# Values of effective hole mass and effective electron mass for crystals that contain indium

This table gives calculated effective hole mass and effective electron mass for 10 crystals that contain indium. The calculations used LDA and were run in GPAW. For the relaxation of the structures, which was done first, PBEsol was used. The chemical formula fixes the mean atomic mass, so this quantity requires no calculation.

\begin{tabular}{lrrrr}
\hline
crystal & structure & mean atomic mass (u) & hole mass (mₑ) & electron mass (mₑ) \\
\hline
Ga5InAs3P3 & Cm & 65.1 & 0.1 & 0.07 \\
GaInP2 & P-4m2 & 61.6 & 0.2 & 0.07 \\
Al2InAs2P & I-4m2 & 58.3 & 0.2 & 0.09 \\
AlGaIn2S6 & R3 & 51.9 & 0.6 & 0.10 \\
YAl2Ga4InN8 & Pm & 40.5 & 0.9 & 0.20 \\
Al2Ga3InN6 & P31m & 38.5 & 0.5 & 0.21 \\
Y3Al2InN6 & P31m & 43.3 & 2.1 & 0.24 \\
LiInO2 & I4\_1/amd & 38.4 & 1.0 & 0.29 \\
LiInO2 & P4\_12\_12 & 38.4 & 1.3 & 0.33 \\
ScInSi2O7 & C2 & 29.8 & 2.4 & 0.53 \\
\hline
\end{tabular}

At 2.4 mₑ, ScInSi2O7 has the largest effective hole mass in the table, and Ga5InAs3P3, at 0.1 mₑ, has the smallest. In most cases, a crystal with a larger effective electron mass than another also has the larger effective hole mass of the two.

Against this tendency, the effective hole mass of Al2Ga3InN6 is smaller than that of AlGaIn2S6, 0.5 mₑ as opposed to 0.6 mₑ, even though Al2Ga3InN6 has the larger effective electron mass of the two (0.21 mₑ as opposed to 0.10 mₑ). The 3 crystals that contain phosphorus have a mean effective hole mass of 0.2 mₑ, compared with 1.3 mₑ for the rest.